## Band gaps in a set of crystals with the zinc-blende structure

The table gives calculated band gaps for 11 crystals with the zinc-blende structure. The calculations were done in PySCF at the B3LYP level. Before these calculations, the crystal structures had been relaxed with r2SCAN. We did not need any calculation for the mean atomic mass, because it comes straight from the formula.

| crystal | mean atomic mass (u) | band gap (eV) |
|---|---|---|
| HgSe | 139.8 | 0.000 |
| HgTe | 164.1 | 0.507 |
| GaSb | 95.7 | 0.891 |
| SiGe | 50.4 | 1.794 |
| BSb | 66.3 | 1.941 |
| AlSb | 74.4 | 2.400 |
| BP | 20.9 | 2.757 |
| AlAs | 51.0 | 2.910 |
| SiC | 20.0 | 3.056 |
| AlP | 29.0 | 3.062 |
| GaN | 41.9 | 3.252 |

When we compare the mean atomic mass with the band gap, we see that a higher mean atomic mass usually comes with a smaller band gap. This does not hold for AlSb and SiGe, though: the mean atomic mass of AlSb is higher (74.4 u compared with 50.4 u), yet its band gap is larger than that of SiGe (2.400 eV compared with 1.794 eV). GaN and BP also break the pattern: GaN has the higher mean atomic mass (41.9 u against 20.9 u), yet its band gap of 3.252 eV is larger than the 2.757 eV of BP. We can follow a single element down its group in AlP 3.062 eV, AlAs 2.910 eV, AlSb 2.400 eV. The band gap decreases at each step.